This table gathers 11 point defects in crystals that contain sulfur and gives the gap between filled and empty levels and defect formation energy of each, as PBEsol predicts them in VASP 6.6.1.

| crystal | crystal structure | defect | gap between filled and empty levels (eV) | defect formation energy (eV) |
|---|---|---|---|---|
| Zn2BeCdS4 | P3m1 | Zn-on-Cd antisite, cell of 32 atoms | 1.88 | −0.6 |
| Na3AgS2 | Ibam | Ag-on-Na antisite (site 1 of 2), cell of 24 atoms | 1.82 | 1.8 |
| MgCdSeS | Pmm2 | S-on-Se antisite (site 1 of 3), cell of 24 atoms | 1.55 | −0.4 |
| ZnS | R3m | S interstitial, cell of 31 atoms | 1.29 | 3.9 |
| In2CS | R3m | S-on-C antisite, cell of 28 atoms | 0.45 | −2.6 |
| Pb6Te2Se3S | P3m1 | S-on-Se antisite (site 1 of 3), cell of 48 atoms | 0.32 | 0.0 |
| Ag3SbS3 | R3c | Ag-on-Sb antisite, cell of 28 atoms | 0.00 | 1.7 |
| SnS2 | Fd-3m | Sn-on-S antisite, cell of 24 atoms | 0.00 | 0.7 |
| Mg8SeS7 | P3m1 | Mg vacancy (site 8 of 8), cell of 47 atoms | 0.00 | 6.3 |
| ZrTiSn2S8 | C2/m | Sn interstitial, cell of 25 atoms | 0.00 | −0.8 |
| InTlS2 | R-3m | Cu interstitial, cell of 29 atoms | 0.00 | 1.1 |

We find no obvious pattern linking the defect formation energy to the gap between filled and empty levels across the table.

The defects carry no charge. Their energies treat atoms as exchanged with the pure elements.